## Table of volume per atom, density and formation energy: crystals that contain silicon

This table holds the volume per atom, density and formation energy of 11 crystals that contain silicon, calculated with PET-MAD-S 1.6 in UPET 0.3.1.

| crystal | structure | volume per atom (Å³) | density (g/cm³) | formation energy (eV/atom) |
|---|---|---|---|---|
| NaSi | C2/c | 23.4 | 1.815 | -0.073 |
| SiGe | C2/m | 21.4 | 3.910 | 0.002 |
| Si9Ge7 | P3m1 | 21.3 | 3.711 | 0.024 |
| Si3Ge2PbC2 | Pmm2 | 18.2 | 5.254 | 0.392 |
| ScSi | Cmcm | 18.0 | 3.366 | -0.874 |
| SiF3 | Fm-3m | 14.0 | 2.528 | -2.751 |
| Zr3Si2GeN8 | Pm | 13.8 | 4.431 | -1.129 |
| W3Mo2Si10 | C2/m | 13.3 | 8.516 | -0.374 |
| Zr5SiN8 | I-4 | 13.2 | 5.338 | -1.558 |
| Zr2SiN4 | I-42d | 12.6 | 5.028 | -1.579 |
| Hf2SiN4 | I-42d | 12.2 | 8.589 | -1.635 |

On the whole, the volume per atom is larger where the formation energy is higher. I note Si3Ge2PbC2 against NaSi as an exception: the formation energy is 0.392 eV/atom vs. -0.073 eV/atom, so the formation energy of Si3Ge2PbC2 is higher, while its volume per atom, 18.2 Å³, is smaller than the 23.4 Å³ I get for NaSi. Likewise, Zr5SiN8 does not follow the trend when set against SiF3: with -1.558 eV/atom its formation energy is higher than the -2.751 eV/atom of SiF3, and still its volume per atom is smaller (13.2 Å³ vs. 14.0 Å³). Mean volume per atom: 12.9 Å³ for the 4 crystals that contain nitrogen, 18.5 Å³ for the others.